For 14 crystals of space group C222 that contain oxygen, the table gives the density and lattice parameter b as calculated with PBE in CP2K. PBE tends to overestimate volumes slightly and therefore to underestimate densities slightly.

| crystal | density (g/cm³) | b (Å) |
|---|---|---|
| Zr3HfO8 | 5.52 | 10.7794 |
| ZrHf3O8 | 7.43 | 10.6125 |
| Zr2HfTiO8 | 5.39 | 10.5510 |
| ZrTi3O8 | 4.03 | 10.0622 |
| HfTi2NbO8 | 5.35 | 10.0407 |
| HfSi2O6 | 3.57 | 9.8572 |
| Si2SnO6 | 3.03 | 9.5795 |
| Si4GeSnO12 | 2.92 | 9.2673 |
| Sn2CO6 | 3.78 | 9.1616 |
| Si2GeO6 | 2.79 | 9.0834 |
| TiC2O6 | 2.65 | 9.0558 |
| Nb3VO8 | 5.39 | 8.8070 |
| Ge2CO6 | 3.47 | 8.6115 |
| Si2CO6 | 2.58 | 8.1815 |

Highest value of density: ZrHf3O8, 7.43 g/cm³. Lowest value: Si2CO6, 2.58 g/cm³. A larger lattice parameter b generally goes with a higher density. Compare Si2SnO6 with Nb3VO8: the lattice parameter b is 9.5795 Å and 8.8070 Å, so Si2SnO6 has the larger lattice parameter b. The density of Si2SnO6 (3.03 g/cm³) is nevertheless lower than that of Nb3VO8 (5.39 g/cm³). The 5 crystals that contain hafnium have a mean density of 5.45 g/cm³. The others have a mean of 3.40 g/cm³.